The table lists the density, maximum zone-centre phonon frequency without LO shift and formation energy of 9 crystals that contain selenium, which I calculated with MACE-MPA-0 in MACE. The mean atomic mass is taken from the formula and is not an output of the calculations.

\begin{tabular}{lrrrrr}
\hline
crystal & structure & density (g/cm³) & mean atomic mass (u) & max. phonon at Γ, no LO shift (cm⁻¹) & formation energy (eV/atom) \\
\hline
SnPbSeS & P4/mmm & 6.6 & 109.2 & 101.2 & -0.482 \\
Cd5TeSe4 & I-4m2 & 5.3 & 100.6 & 185.7 & -0.601 \\
Zn3Cd2Te3Se2 & R3m & 5.3 & 96.2 & 210.5 & -0.543 \\
Zr2HfTiSe8 & P-4m2 & 6.1 & 86.7 & 215.3 & -0.961 \\
NbVSe4 & Cmmm & 5.6 & 76.6 & 217.2 & -0.607 \\
Zn6TeSe5 & R32 & 6.2 & 76.2 & 173.7 & -0.366 \\
NiCu2Se3 & P-6m2 & 6.0 & 70.4 & 252.0 & -0.103 \\
Zn2SeO & P-4m2 & 5.5 & 56.4 & 381.0 & -1.027 \\
Mg4TeSe2S & P3m1 & 3.1 & 51.9 & 352.7 & -1.186 \\
\hline
\end{tabular}

Of all entries, Zn2SeO shows the highest maximum zone-centre phonon frequency without LO shift, at 381.0 cm⁻¹, while the lowest maximum zone-centre phonon frequency without LO shift belongs to SnPbSeS, at 101.2 cm⁻¹. Broadly, the maximum zone-centre phonon frequency without LO shift falls as the mean atomic mass rises across the table, though not in every case. This does not hold for Zn3Cd2Te3Se2 and Zn6TeSe5. With 96.2 u against 76.2 u, Zn3Cd2Te3Se2 has the higher mean atomic mass, yet its maximum zone-centre phonon frequency without LO shift is higher: 210.5 cm⁻¹ against 173.7 cm⁻¹.